Crystals that contain molybdenum: density and volume per atom

Listed here are 6 crystals that contain molybdenum with their density and volume per atom, calculated with PBE in the unnamed plane-wave code. The mean atomic mass needs no calculation. It follows from the formula.

| crystal | structure | mean atomic mass (u) | density (g/cm³) | volume per atom (Å³) |
|---|---|---|---|---|
| CrMo2Si6 | Immm | 46 | 5.823 | 13.068 |
| Mo3Si4 | I4/mmm | 57 | 6.829 | 13.901 |
| Mo2Se2S | P2_1/m | 76 | 6.886 | 18.418 |
| Zr2Mo | cubic Laves | 93 | 7.510 | 20.518 |
| SrMo2 | Pnnm | 93 | 6.165 | 25.095 |
| Al4W5Mo7 | Cm | 106 | 11.266 | 15.649 |

Crystals with a higher density mostly have a higher mean atomic mass as well. Compare Mo2Se2S and SrMo2. The density is 6.886 g/cm³ for Mo2Se2S and 6.165 g/cm³ for SrMo2. The mean atomic mass of Mo2Se2S, 76 u, is nevertheless lower than that of SrMo2, 93 u. SrMo2 is less dense than Mo2Se2S despite its heavier atoms, because each atom takes up more room, at 25.095 Å³ against 18.418 Å³. The density ranges from 5.823 g/cm³ for CrMo2Si6 to 11.266 g/cm³ for Al4W5Mo7.